Results for crystals that contain caesium: minimum direct gaps

Listed below are 9 crystals that contain caesium together with their minimum direct gaps. These values were obtained from HSE06 calculations in PySCF. The geometries were taken from an earlier relaxation with r2SCAN. Unlike the other columns, the mean atomic mass derives from the chemical formula alone.

```
crystal         structure  mean atomic mass (u)  minimum direct gap (eV)
Cs3Bi               Fm-3m                   152                    1.160
CsAu3S2             P-3m1                   131                    2.711
Cs3Sb               Fm-3m                   130                    1.615
CsGeBr3  cubic perovskite                    89                    1.327
CsCaBr3  cubic perovskite                    83                    5.874
CsCu3S2             P-3m1                    65                    2.327
CsBrO3                R3m                    52                    5.511
CsClO3                R3m                    43                    7.002
CsLi3S2             P-3m1                    36                    3.772
```

At 7.002 eV, the minimum direct gap of CsClO3 is the largest in this set. That of Cs3Bi, at 1.160 eV, is the smallest. In general, crystals with a larger minimum direct gap have a lower mean atomic mass, although the relation is not strict. One exception is CsAu3S2, compared with CsGeBr3. Although the minimum direct gap of CsAu3S2 is larger (2.711 eV against 1.327 eV), its mean atomic mass (131 u) is higher than that of CsGeBr3 (89 u).